Let's look at 13 point defects in crystals that contain carbon. We use the unnamed code with r2SCAN to calculate their distance to the site's neighbours and maximum gap near the Fermi level, and the table sums them up.

| crystal | crystal structure | defect | mean distance to neighbours (Å) | max. gap near the Fermi level (eV) |
|---|---|---|---|---|
| NiCN2 | Cmcm | O-doped, cell of 32 atoms | 1.21 | 1.538 |
| LiC | Immm | Mg-doped, −1% biaxial strain in the (001) plane, cell of 64 atoms | 2.34 | 3.559 |
| KCaCO3F | P-6m2 | Rb-doped, cell of 28 atoms | 2.88 | 4.979 |
| SnC | P6_3mc | 4.17% Ga | 2.09 | 1.021 |
| C | diamond | O-doped, cell of 54 atoms | 1.72 | 1.367 |
| HfSi4C5 | I-4 | B-doped, cell of 40 atoms | 2.02 | 1.605 |
| CdCN2 | R-3m | B-doped, cell of 64 atoms | 1.34 | 2.704 |
| MnCN2 | R-3m | S-doped, cell of 32 atoms | 1.59 | 1.466 |
| Y2C3N6 | C2/m | 16.7% As | 1.79 | 1.602 |
| CuCSN | R3m | 25% Cd | 2.30 | 1.308 |
| SrB2C2 | I4/mcm | Ga-doped, cell of 40 atoms | 1.84 | 0.255 |
| Al4CO4 | Cmc2_1 | 12.5% S | 2.19 | 2.278 |
| TiSiC2 | R3m | As-doped, cell of 48 atoms | 2.40 | 0.663 |

In this table, distance to the site's neighbours and maximum gap near the Fermi level don't track each other in any clear way. Averaging the distance to the site's neighbours over the 5 crystals that contain nitrogen gives 1.65 Å. Over the remaining crystals it gives 2.19 Å. The distance to the site's neighbours doesn't separate Mg-doped LiC from CuCSN with 25% Cd (2.34 Å against 2.30 Å), but the maximum gap near the Fermi level does: 3.559 eV against 1.308 eV.